The table holds calculated density, lattice parameter c and band gap of 8 crystals of space group P-31m. Method: rev-vdW-DF2. Program: Quantum ESPRESSO.

| crystal | density (g/cm³) | c (Å) | band gap (eV) |
|---|---|---|---|
| SnCl3 | 3.38 | 5.88 | 0.000 |
| Zr2PtS6 | 4.83 | 5.97 | 1.131 |
| HfCl3 | 5.01 | 6.02 | 0.000 |
| ZrHf2S6 | 5.30 | 5.85 | 0.888 |
| InSiTe3 | 5.58 | 7.13 | 0.204 |
| GeSn2Se6 | 5.70 | 6.13 | 0.177 |
| InGeTe3 | 5.94 | 7.12 | 0.199 |
| SiBiTe3 | 6.12 | 7.24 | 0.628 |

Where the lattice parameter c is larger, the density is mostly higher too. Zr2PtS6 does not follow this. Its lattice parameter c is larger than that of ZrHf2S6, 5.97 Å against 5.85 Å. Yet its density is lower: 4.83 g/cm³ against 5.30 g/cm³. For SnCl3 and ZrHf2S6, the lattice parameter c is close: 5.88 Å and 5.85 Å. The density, however, is 3.38 g/cm³ for SnCl3 and 5.30 g/cm³ for ZrHf2S6. The density is highest for SiBiTe3 (6.12 g/cm³) and lowest for SnCl3 (3.38 g/cm³). Of the crystals in the table, 3 contain tellurium. Mean density of this group: 5.88 g/cm³. Mean density of the others: 4.84 g/cm³.